Point defects in crystals that contain indium: distance to the site's neighbours and change in volume per atom

This entry covers 16 point defects in crystals that contain indium. Their distance to the site's neighbours and change in volume per atom were calculated with r2SCAN, using VASP.

```
crystal     crystal structure                                           defect  mean distance to neighbours (Å)  change in volume (%)
InAlN2                 Pna2_1                                          6.25% O                           1.8870                  0.84
GaIn3N4                  P3m1                                            25% C                           2.2031                  1.72
Y2Sc5InN8                Cmmm                                           25% Zr                           2.2319                 −1.56
GaInN2                   P3m1                       Hg-doped, cell of 36 atoms                           2.2395                  0.38
ScGaInN3                 P3m1                                          8.33% O                           2.2701                  0.69
GaIn2N3                  P3m1                                           25% Pb                           2.2803                  3.77
In3AsP2                    Cm                                         16.7% Ru                           2.3201                 −5.68
Ga2In2AsP3                R3m                       Ge-doped, cell of 32 atoms                           2.4497                  0.80
Ga3In3Sb5P                 Pm                                           20% Si                           2.5670                 −4.49
AlIn4As3P2                R3m                                           25% Cd                           2.5808                 −0.51
GaIn2BiP2                P3m1                       Sn-doped, cell of 24 atoms                           2.6503                 −0.83
In3P2N                   P3m1                        S-doped, cell of 24 atoms                           2.6853                  4.58
In4As3P                   R3m                       Se-doped, cell of 32 atoms                           2.7503                  1.28
AlIn2SbAs2               Imm2                                           25% Te                           2.8565                  6.36
In2SbAs                 P-4m2                       Te-doped, cell of 32 atoms                           2.9567                  2.32
InSb                    I-4m2  25% Sn, −0.8% biaxial strain in the (001) plane                           3.0808                  0.39
```

In this set, the change in volume per atom does not follow the distance to the site's neighbours in any clear way. A similar distance to the site's neighbours does not mean a similar change in volume per atom. Sn-doped GaIn2BiP2 has 2.6503 Å and −0.83 %, while S-doped In3P2N has 2.6853 Å and 4.58 %. AlIn2SbAs2 with 25% Te has the largest change in volume per atom in the table, at 6.36 %. In3AsP2 with 16.7% Ru has the smallest, at −5.68 %.